### The density, formation energy and volume per atom of crystals of space group C2/m as calculated

Listed here are the density, formation energy and volume per atom of 10 crystals of space group C2/m, each value calculated with PBE in the unnamed code.

```
crystal      density (g/cm³)  formation energy (eV/atom)  volume per atom (Å³)
Al4PtIr2                9.29                     −0.5772                  17.6
Sb2As2Te3S3             5.06                     −0.0777                  28.6
Hf5P5O2                 8.94                     −1.5223                  16.7
Ti2SiGe                 5.28                     −0.4999                  15.4
Hf5N5O2                11.65                     −2.0260                  11.8
ZrTiZn2O6               4.74                     −2.4262                  12.8
Ge4Sn                   5.18                      0.0320                  26.2
Sc6AlN7                 4.22                     −1.7410                  11.1
Hf5As5O2               10.27                     −1.3188                  17.5
Ge2SnS3                 4.55                     −0.2710                  21.9
```

- In this table the largest volume per atom belongs to Sb2As2Te3S3, with 28.6 Å³, and the smallest volume per atom to Sc6AlN7, with 11.1 Å³.
- Where the volume per atom is larger, the formation energy tends to be higher too.
- One deviation concerns ZrTiZn2O6 and Sc6AlN7: with 12.8 Å³ against 11.1 Å³, ZrTiZn2O6 has the larger volume per atom, yet its formation energy, −2.4262 eV/atom, is lower than the −1.7410 eV/atom of Sc6AlN7.
- Compared with Ti2SiGe, Hf5As5O2 is also out of line. Its volume per atom is larger (17.5 Å³ against 15.4 Å³), whereas its formation energy is lower (−1.3188 eV/atom against −0.4999 eV/atom).
- In the series Hf5N5O2 11.8 Å³, Hf5P5O2 16.7 Å³, Hf5As5O2 17.5 Å³, only one element changes, and the volume per atom increases at every step.